# Comparison of effective electron mass, minimum direct gap, effective hole mass and energy above the bulk across sheets that contain tin

The table lists the effective electron mass, minimum direct gap, effective hole mass and energy above the bulk of 9 sheets that contain tin, calculated with LDA in SIESTA.

```
crystal             form  electron mass (mₑ)  minimum direct gap (eV)  hole mass (mₑ)  energy above the bulk (J/m²)
PtSnSe2S2       3 layers                1.12                      0.9           0.513                          0.27
HfSnO3          2 layers                0.92                      3.2           0.675                          0.27
SnS2        single layer                0.35                      1.7           0.427                          0.29
GeSn2Se3S3      2 layers                0.32                      0.4           0.460                          0.30
Sn3PbO4         2 layers                0.36                      1.7           1.690                          0.60
GeSnBi4Te8      2 layers                0.09                      0.5           0.244                          0.34
InSnBiTe4   single layer                0.24                      0.6           0.230                          0.37
ZrSn2S6         2 layers                0.81                      1.1           1.045                          0.23
TiSn2S6     single layer                0.63                      0.9           0.282                          0.30
```

The energy above the bulk ranges from 0.23 J/m² for ZrSn2S6 to 0.60 J/m² for Sn3PbO4. Where the effective electron mass is larger, the energy above the bulk is mostly lower.

Compare Sn3PbO4 and GeSn2Se3S3. The effective electron mass is larger for Sn3PbO4 (0.36 mₑ) than for GeSn2Se3S3 (0.32 mₑ), while the energy above the bulk is higher for Sn3PbO4 (0.60 J/m²) than for GeSn2Se3S3 (0.30 J/m²). Crystals that contain sulfur, 5 in number, show a mean energy above the bulk of 0.28 J/m², while the others show 0.40 J/m².